**Tin-doped crystals: maximum gap near the Fermi level and distance to the site's neighbours**

Take 15 tin-doped crystals. Their maximum gap near the Fermi level and distance to the site's neighbours, as listed below, were obtained from PBE calculations in GPAW.

| crystal | crystal structure | defect | max. gap near the Fermi level (eV) | mean distance to neighbours (Å) |
|---|---|---|---|---|
| CaGaGeH | P3m1 | Sn-doped, cell of 36 atoms | 0.42 | 1.970 |
| Al3As2P | Imm2 | Sn-doped, cell of 30 atoms | 1.46 | 2.610 |
| ScAlGaInS6 | R3 | Sn-doped, cell of 40 atoms | 1.06 | 2.628 |
| ZrHfSi2S2 | P4mm | Sn-doped, cell of 24 atoms | 0.24 | 2.862 |
| AlAs | wurtzite | Sn-doped, cell of 36 atoms | 1.13 | 2.632 |
| BP | Imm2 | Sn-doped, −1.2% biaxial strain in the (110) plane, cell of 32 atoms | 0.47 | 2.173 |
| AlGa2As3 | Cm | Sn-doped, cell of 24 atoms | 0.26 | 2.662 |
| Al2AsP | P-4m2 | Sn-doped, cell of 32 atoms | 0.68 | 2.611 |
| MgGeBr6 | – | Sn-doped, sheet, cell of 32 atoms | 3.16 | 2.657 |
| ScGe2SbSe5 | – | Sn-doped, sheet, cell of 36 atoms | 0.79 | 2.948 |
| K2NaInP2 | C2/c | Sn-doped, cell of 24 atoms | 0.87 | 2.704 |
| Ga7Te10 | R32 | Sn-doped, cell of 34 atoms | 0.74 | 2.889 |
| ScAlMgO4 | R3m | Sn-doped, +0.5% biaxial strain in the (0001) plane, cell of 28 atoms | 2.61 | 2.093 |
| InHF2 | P4/mmm | Sn-doped, cell of 32 atoms | 0.85 | 1.790 |
| Ga2AsP | R3m | Sn-doped, cell of 32 atoms | 0.47 | 2.632 |

For these crystals, the distance to the site's neighbours and the maximum gap near the Fermi level show no clear link. The distance to the site's neighbours of Sn-doped Al2AsP is 2.611 Å. That of Sn-doped MgGeBr6 is 2.657 Å, nearly the same. But their maximum gap near the Fermi level values, 0.68 eV and 3.16 eV, are clearly apart. Sn-doped MgGeBr6 has the largest maximum gap near the Fermi level here, 3.16 eV. Sn-doped ZrHfSi2S2 has the smallest, 0.24 eV.